The electron affinity and ionisation energy of films that contain carbon

Calculations with PBEsol in SIESTA 5.4.2 give the electron affinity and ionisation energy of the 11 films that contain carbon listed below. All calculations start from structures that had been relaxed with PBE.

| crystal | crystal structure | film | electron affinity (eV) | ionisation energy (eV) |
|---|---|---|---|---|
| K4ZnSeC(11-20) | R3m | 5.5 Å | 0.86 | 0.919 |
| Ca4TeCI2(010) | C2/m | 6.2 Å | 2.25 | 2.308 |
| TiC(110) | zinc blende | 11.7 Å | 3.01 | 3.111 |
| LiBC(11-20) | P6_3/mmc | 5.5 Å | 3.38 | 4.136 |
| Al4C3(10-11) | R-3m | 8.7 Å | 2.88 | 4.230 |
| Ge3C(11-20) | P6_3mc | 7.3 Å | 4.09 | 4.238 |
| GeSn4C3(11-20) | P3m1 | 9.4 Å | 4.41 | 4.448 |
| WSiC2(11-20) | R3m | 6.2 Å | 4.53 | 4.604 |
| SiSnC2(11-20) | P3m1 | 5.0 Å | 4.70 | 4.721 |
| Si6GeC(11-20) | P3m1 | 9.2 Å | 4.46 | 4.849 |
| Si2C(100) | Imm2 | 8.1 Å | 5.02 | 5.097 |

Of all entries, Si2C(100) shows the highest ionisation energy and K4ZnSeC(11-20) the lowest ionisation energy. Crystals with a larger electron affinity mostly have a higher ionisation energy as well.

TiC(110) and Al4C3(10-11) go against the tendency. With 3.01 eV against 2.88 eV, the electron affinity of TiC(110) is larger, while its ionisation energy, 3.111 eV, is lower than that of Al4C3(10-11), 4.230 eV. A mean ionisation energy of 4.818 eV holds for the 4 crystals that contain silicon, against 3.341 eV for the rest.